The table lists bulk modulus, elastic constant C13 and maximum zone-centre phonon frequency without LO shift for 10 crystals of space group P3m1. All values were calculated with PET-OMat-S in UPET.

```
crystal    bulk modulus (GPa)  C13 (GPa)  max. phonon at Γ, no LO shift (cm⁻¹)
ZrTiRuN3               250.62        204                                   596
NiRhRu                 239.03        125                                   249
FeCo3Pt2               198.37        123                                   277
B3P2N                  186.57         68                                   968
AlB3P2N2               171.76         60                                   919
InAuPd2                112.97        103                                   195
Zn2CdHgS4               57.80         39                                   315
MgCd2SeS2               49.95         33                                   344
Zn2TeSe                 46.73         24                                   196
Zn5FeTe6                41.66         23                                   190
```

On the whole, bulk modulus follows elastic constant C13: where the elastic constant C13 is higher, the bulk modulus tends to be higher. InAuPd2 and B3P2N go against this: InAuPd2 has the higher elastic constant C13 of the two (103 GPa against 68 GPa), yet its bulk modulus is lower, 112.97 GPa against 186.57 GPa. For the 3 entries that contain zinc, the mean elastic constant C13 comes to 29 GPa, while the rest come to 102 GPa. Whether each of these crystals can be made is not settled by such calculations, and some of them exist only on paper.